**Maximum gap near the Fermi level and defect formation energy of point defects in crystals that contain carbon**

Below are 7 point defects in crystals that contain carbon with their maximum gap near the Fermi level and defect formation energy, calculated with PBE using CP2K 2026.2.

```
crystal   crystal structure                                               defect  max. gap near the Fermi level (eV)  defect formation energy (eV)
SiC                  P6_3mc           Si vacancy (site 1 of 2), cell of 31 atoms                                0.84                           6.4
TaGaC2                  R3m                         Ta vacancy, cell of 27 atoms                                0.80                           8.1
CaSc2CO2             I4/mmm                          O vacancy, cell of 29 atoms                                0.62                           6.2
SiSnC2                 P3m1  C vacancy (next to 3 Si and 1 Sn), cell of 31 atoms                                1.29                           2.0
MgPbC2N4               C2/m                          C vacancy, cell of 31 atoms                                0.94                           2.3
Si3Pb2C5                 C2                    Pb interstitial, cell of 31 atoms                                0.25                           8.9
Si5PbC6                P3m1            C vacancy (site 1 of 6), cell of 35 atoms                                1.03                          -2.6
```

Of all entries, the C vacancy in SiSnC2 has the largest maximum gap near the Fermi level (1.29 eV) and the Pb interstitial in Si3Pb2C5 the smallest maximum gap near the Fermi level (0.25 eV). The defect formation energy mostly goes down as the maximum gap near the Fermi level goes up. Compare the Si vacancy in SiC and the O vacancy in CaSc2CO2. The maximum gap near the Fermi level is 0.84 eV for the Si vacancy in SiC and 0.62 eV for the O vacancy in CaSc2CO2, so the Si vacancy in SiC has the larger maximum gap near the Fermi level. Still, its defect formation energy of 6.4 eV is higher than the 6.2 eV of the O vacancy in CaSc2CO2. Defect energies refer to neutral defects, with atoms exchanged with the pure elements.